## Point defects in crystals that contain indium: maximum shift of a host atom, outward shift of the neighbours and gap between filled and empty levels

This table holds the maximum shift of a host atom, outward shift of the neighbours and gap between filled and empty levels of 7 point defects in crystals that contain indium. The numbers come from PBEsol calculations run in VASP.

```
crystal	crystal structure	defect	max. shift of a host atom (Å)	mean outward shift of neighbours (Å)	gap between filled and empty levels (eV)
Sc2AlInN4	P2/m	Al-on-Sc antisite (site 2 of 2), cell of 32 atoms	0.09	-0.081	1.50
AlGa4In3N8	Pm	Al-on-Ga antisite (site 2 of 4), cell of 32 atoms	0.05	-0.045	0.80
GaIn2N3	Pm	N vacancy (site 4 of 6), cell of 23 atoms	0.21	-0.013	0.00
Ga2In3AsP4	R3m	As-on-P antisite (site 4 of 4), cell of 30 atoms	0.07	0.065	0.45
Sc5InN6	Cmmm	Sc vacancy (site 1 of 3), cell of 23 atoms	0.17	0.136	0.00
In7As2P5	C2	In-on-P antisite (site 3 of 3), cell of 28 atoms	0.27	0.169	0.00
In4SbAs2P	Pmm2	Sb-on-P antisite, cell of 32 atoms	0.20	0.196	0.03
```

Crystals with a larger gap between filled and empty levels tend to have a smaller maximum shift of a host atom. Not all crystals follow it. The Al-on-Sc antisite in Sc2AlInN4 has a larger gap between filled and empty levels than the Al-on-Ga antisite in AlGa4In3N8, 1.50 eV versus 0.80 eV. Its maximum shift of a host atom, however, is larger: 0.09 Å versus 0.05 Å.